## Mean nearest-neighbour distance and band gap of films with (11-20) faces that contain oxygen

The table lists mean nearest-neighbour distance and band gap for 11 films with (11-20) faces that contain oxygen, calculated with LDA in CP2K.

<table>
<tr><th>crystal</th><th>crystal structure</th><th>film</th><th>mean nearest-neighbour distance (Å)</th><th>band gap (eV)</th></tr>
<tr><td>Ti2CO(11-20)</td><td>R-3m</td><td>6.0 Å</td><td>2.007</td><td>0.000</td></tr>
<tr><td>ZnCdO2(11-20)</td><td>–</td><td>8 Å, Cd at the surface</td><td>1.965</td><td>0.724</td></tr>
<tr><td>Zn5Cd3Hg2O10(11-20)</td><td>–</td><td>8 Å, Hg at the surface</td><td>1.955</td><td>1.027</td></tr>
<tr><td>Mg2Zn5Cd3O10(11-20)</td><td>–</td><td>8 Å, Mg at the surface</td><td>1.950</td><td>1.079</td></tr>
<tr><td>CdGeO3(11-20)</td><td>R-3c</td><td>5.3 Å</td><td>1.897</td><td>1.281</td></tr>
<tr><td>Zn5Cd3Sn2O10(11-20)</td><td>–</td><td>8 Å, Sn at the surface</td><td>1.970</td><td>1.342</td></tr>
<tr><td>LaCuO2(11-20)</td><td>R-3m</td><td>7.7 Å</td><td>1.902</td><td>2.075</td></tr>
<tr><td>KScO2(11-20)</td><td>R-3m</td><td>8.0 Å</td><td>2.170</td><td>2.623</td></tr>
<tr><td>ScZnAlO4(11-20)</td><td>R3m</td><td>6.5 Å</td><td>1.860</td><td>2.661</td></tr>
<tr><td>Y2O3(11-20)</td><td>P-3m1</td><td>7.3 Å</td><td>2.140</td><td>2.814</td></tr>
<tr><td>LaYO3(11-20)</td><td>P3m1</td><td>3.8 Å</td><td>2.147</td><td>2.833</td></tr>
</table>

The largest band gap belongs to LaYO3(11-20) (2.833 eV), the smallest band gap to Ti2CO(11-20) (0.000 eV). In this set, band gap does not follow mean nearest-neighbour distance in any clear way. The 5 crystals that contain cadmium have a mean band gap of 1.091 eV, the rest 2.168 eV.